### Mean nearest-neighbour distance and lattice parameter c of crystals of the CdI2 type

Collected here are 8 crystals of the CdI2 type together with their mean nearest-neighbour distance and lattice parameter c, as calculated in GPAW 26.7.0 with PBE+D3(BJ).

```
crystal	mean nearest-neighbour distance (Å)	c (Å)
NbS2	2.4668	5.73
SnO2	2.1085	4.58
ZrSe2	2.6815	6.01
CrBr2	2.6369	6.04
TiO2	1.9737	4.51
SnTe2	3.0280	5.69
TaTe2	2.7841	6.65
PtP2	2.4175	4.55
```

Crystals with a larger lattice parameter c tend to have a larger mean nearest-neighbour distance as well. Not every pair fits, however. Compared with SnTe2, CrBr2 has the larger lattice parameter c, 6.04 Å against 5.69 Å, and still its mean nearest-neighbour distance of 2.6369 Å is smaller than the 3.0280 Å of SnTe2.